Computed maximum atomic spin moment and substitution energy for cobalt-doped crystals

For 8 cobalt-doped crystals, the table lists the maximum atomic spin moment and substitution energy as computed with HSE06. I ran all calculations in the unnamed code.

```
crystal  crystal structure                      defect  max. spin moment of an atom (μB)  substitution energy (eV)
Si                    Cmcm  Co-doped, cell of 60 atoms                             1.761                       2.1
ZnS                    R3m  Co-doped, cell of 30 atoms                             2.594                       0.1
MnRu2Sb            Heusler  Co-doped, cell of 32 atoms                             4.148                       0.4
LaAlO3                R-3c  Co-doped, cell of 40 atoms                             3.183                       5.1
SiN2                  Pa-3  Co-doped, cell of 48 atoms                             1.015                       3.3
SiC                   P3m1  Co-doped, cell of 40 atoms                             1.688                       4.0
MgAl2O4               Cmcm  Co-doped, cell of 70 atoms                             3.111                       4.8
ZnAl2O4             spinel  Co-doped, cell of 28 atoms                             2.598                       0.0
```

I find the highest substitution energy for Co-doped LaAlO3 and the lowest for Co-doped ZnAl2O4, at 5.1 eV and 0.0 eV respectively. I find no clear relation between the substitution energy and the maximum atomic spin moment in this set.